Below are the calculated electron affinity, band gap and ionisation energy of 8 sheets that contain molybdenum. All values were obtained with PBE0@PBE in GPAW. The geometries used here had been relaxed with PBE.

| crystal | electron affinity (eV) | band gap (eV) | ionisation energy (eV) |
|---|---|---|---|
| WMoTe4 | 3.1 | 2.21 | 5.3 |
| WMoSe4 | 3.1 | 2.68 | 5.8 |
| Mo3Te4Se2 | 3.1 | 2.32 | 5.4 |
| Mo3Te2Se4 | 3.1 | 2.44 | 5.6 |
| MoTe2 | 3.2 | 2.18 | 5.3 |
| MoSe2 | 3.2 | 2.60 | 5.8 |
| WMoS4 | 3.4 | 2.97 | 6.4 |
| MoS2 | 3.6 | 2.83 | 6.5 |

The band gap is mostly larger where the ionisation energy is higher, though not in every case. MoS2 and WMoS4 run against this tendency: MoS2 has the higher ionisation energy (6.5 eV against 6.4 eV), yet its band gap is smaller (2.83 eV against 2.97 eV). Averaged over the 4 crystals that contain tellurium, the band gap is 2.29 eV, against 2.77 eV for the rest.